## Films that contain cadmium: band gap, electron affinity and ionisation energy

Here we look at 6 films that contain cadmium. Their band gap, electron affinity and ionisation energy were calculated with PBE in VASP 6.6.1 and are given in the table. The crystal structures had been relaxed with r2SCAN before these calculations.

| crystal | crystal structure | film | band gap (eV) | electron affinity (eV) | ionisation energy (eV) |
|---|---|---|---|---|---|
| CdHClO(11-20) | P6_3mc | 9.1 Å | 2.928 | 4.039 | 6.966 |
| MgCdSeS(11-20) | P3m1 | 8.3 Å | 2.336 | 3.893 | 6.229 |
| CdZnS2(11-20) | R3m | 5.9 Å | 2.037 | 3.887 | 5.924 |
| CdSe(11-20) | wurtzite | 8.6 Å | 1.576 | 4.244 | 5.820 |
| CaCd2P2(11-20) | P-3m1 | 8.5 Å | 0.743 | 3.566 | 4.308 |
| CdGeAs2(110) | I-42d | 16.8 Å | 0.540 | 4.395 | 4.934 |

Knowing the electron affinity of a crystal here tells us little about its band gap. Of the crystals in the table, CdGeAs2(110) has the largest electron affinity, at 4.395 eV, and CaCd2P2(11-20) has the smallest electron affinity, at 3.566 eV.